**Crystals that contain niobium, calculated formation energy, density and mean nearest-neighbour distance**

Unnamed-code calculations with r2SCAN gave the formation energy, density and mean nearest-neighbour distance of the 12 crystals that contain niobium set out in the table. No calculation was needed for the mean atomic mass, which is fixed by the formula.

\begin{tabular}{lrrrr}
\hline
crystal & formation energy (eV/atom) & mean atomic mass (u) & density (g/cm³) & mean nearest-neighbour distance (Å) \\
\hline
NbPd (P4/nmm) & -0.300 & 99.66 & 10.0 & 2.7042 \\
Hf2TaNbGe4 (Pmmm) & -0.294 & 115.17 & 10.8 & 2.6693 \\
TaNb3P4 (R-3m) & -0.653 & 72.95 & 7.5 & 2.5230 \\
ZrNbSi8Ge2 (Amm2) & 0.086 & 46.17 & 4.4 & 2.5046 \\
NbCo2 (cubic Laves) & 0.004 & 70.26 & 9.4 & 2.4956 \\
ScNbInC (P6\_3mc) & -0.694 & 66.17 & 6.5 & 2.4288 \\
Zr3NbN4 (P4/mmm) & -1.732 & 52.83 & 7.5 & 2.2448 \\
Ta3Nb2N5 (P-6m2) & -1.335 & 79.87 & 12.3 & 2.2235 \\
Ta3NbC2N2 (I4/mmm) & -0.877 & 85.97 & 13.1 & 2.2102 \\
Nb4CN3 (P3m1) & -0.993 & 53.21 & 8.0 & 2.1966 \\
NaNbO3 (cubic perovskite) & -2.709 & 32.78 & 4.4 & 2.1378 \\
NbO2 (I4\_1/amd) & -2.722 & 41.63 & 5.9 & 2.0075 \\
\hline
\end{tabular}

The largest mean nearest-neighbour distance in the table belongs to NbPd (2.7042 Å), and the smallest to NbO2 (2.0075 Å). Where the formation energy is higher, the mean nearest-neighbour distance is mostly larger as well, though not in every case. Compare ZrNbSi8Ge2 and NbPd. Although ZrNbSi8Ge2 has the higher formation energy (0.086 eV/atom, with -0.300 eV/atom for NbPd), its mean nearest-neighbour distance is smaller, at 2.5046 Å against 2.7042 Å. Not all of these crystals need exist outside calculations. Some are purely hypothetical, and these results say nothing about whether they can be made.